# Point defects in crystals that contain nitrogen: maximum gap near the Fermi level and defect formation energy

Here we give the maximum gap near the Fermi level and defect formation energy of 15 point defects in crystals that contain nitrogen. The values come from PBE calculations in VASP.

| crystal | crystal structure | defect | max. gap near the Fermi level (eV) | defect formation energy (eV) |
|---|---|---|---|---|
| Si3N4 | I-43d | H interstitial, cell of 29 atoms | 4.0 | 3.20 |
| Si3Ge3N8 | Cc | Si-on-Ge antisite (site 2 of 3), cell of 28 atoms | 3.2 | -2.30 |
| Al3InN4 | P-43m | Al-on-In antisite, cell of 32 atoms | 2.5 | -3.27 |
| Mg4Si3SnN8 | C2 | Mg vacancy (site 3 of 3), cell of 31 atoms | 1.9 | 5.97 |
| Ga3AlN4 | P3m1 | N vacancy (site 4 of 4), cell of 31 atoms | 1.7 | 3.64 |
| Si9Ge3N16 | P1 | N vacancy (site 3 of 16), cell of 27 atoms | 1.4 | 5.41 |
| ScAlN2 | P3m1 | Sc interstitial, cell of 37 atoms | 1.2 | 4.20 |
| Sc2GaN3 | P3m1 | Ga vacancy (site 1 of 2), cell of 35 atoms | 1.1 | 6.23 |
| YSc2InN4 | P2/m | In-on-Sc antisite (site 1 of 2), cell of 32 atoms | 0.9 | 4.51 |
| AlIn3N4 | R3m | N vacancy (site 3 of 4), cell of 31 atoms | 0.6 | 1.92 |
| InAlN2 | Cm | In interstitial, cell of 37 atoms | 0.6 | 7.66 |
| Al2Ga3InN6 | P3m1 | N interstitial, cell of 37 atoms | 0.4 | 3.86 |
| Sc4AlIn2N7 | R3m | N vacancy (site 4 of 7), cell of 41 atoms | 0.3 | 3.78 |
| GaIn5N6 | P3m1 | N vacancy (site 2 of 6), cell of 35 atoms | 0.3 | 1.31 |
| AlIn2N3 | P3m1 | In-on-Al antisite (site 1 of 2), cell of 36 atoms | 0.3 | 2.15 |

We see no clear link between the defect formation energy and the maximum gap near the Fermi level in these data.